**A look at bulk modulus and Debye temperature in crystals that contain phosphorus**

Using SIESTA and PBE, we calculated the bulk modulus and Debye temperature for 10 crystals that contain phosphorus, and the table shows the results.

| crystal | structure | bulk modulus (GPa) | elastic Debye temperature (K) |
|---|---|---|---|
| Li2AsPSe4 | P1 | 19 | 223.29 |
| YP | rock salt | 88 | 434.24 |
| LaZnPO | P4/nmm | 67 | 323.74 |
| BP | zinc blende | 160 | 1051.15 |
| Ti2PI | P-6m2 | 81 | 378.02 |
| BP | wurtzite | 159 | 1051.25 |
| MoP | WC type | 215 | 580.92 |
| BaCd2P2 | P-3m1 | 54 | 273.32 |
| InP | wurtzite | 60 | 290.43 |
| NbP | NiAs type | 185 | 537.93 |

Look down the table and a trend appears: crystals whose Debye temperature is higher usually have a bulk modulus that is higher. Compare BP (wurtzite) with MoP. BP (wurtzite) has a higher Debye temperature, 1051.25 K against 580.92 K, and still its bulk modulus, at 159 GPa, is lower than that of MoP, at 215 GPa. No crystal in the table exceeds the Debye temperature of BP (wurtzite), at 1051.25 K, and none falls below that of Li2AsPSe4, at 223.29 K.